# Crystals of space group R3 compared by degree of spin polarisation near the Fermi level and lattice parameter a

Each of the 17 crystals of space group R3 in the table has its degree of spin polarisation near the Fermi level and lattice parameter a listed, as calculated with PBE in VASP 6.6.1.

```
crystal     degree of spin polarisation (%)  a (Å)
Li2TaOsO6                                33  5.170
CrFe3O6                                   7  5.003
MnSnTe3                                  32  7.367
Ti2CrNiO6                                72  5.052
La2RuBiO6                                99  5.961
Ti3FeSi4                                  3  6.936
MnFeBi2O6                               100  5.601
Ti2ZnCuO6                               100  5.115
SrCrFeAsO6                              100  5.551
TiGa3O6                                  94  5.115
Fe4Si3Sn                                 74  6.480
Mn3FeSi4                                 53  6.370
ZnCuPb2O6                                87  5.498
MnIn2FeO6                                96  5.309
Fe4Co3                                   60  6.705
LaTiRu2O6                                72  5.338
LaTi2SbO6                                87  5.683
```

- For these crystals, the lattice parameter a and the degree of spin polarisation near the Fermi level show no evident connection.
- A mean degree of spin polarisation near the Fermi level of 79 % holds for the 12 crystals that contain oxygen, compared with 44 % for the others.
- For Li2TaOsO6 and Ti2ZnCuO6 the lattice parameter a is almost the same, 5.170 Å and 5.115 Å, but the degrees of spin polarisation near the Fermi level differ clearly, at 33 % and 100 %.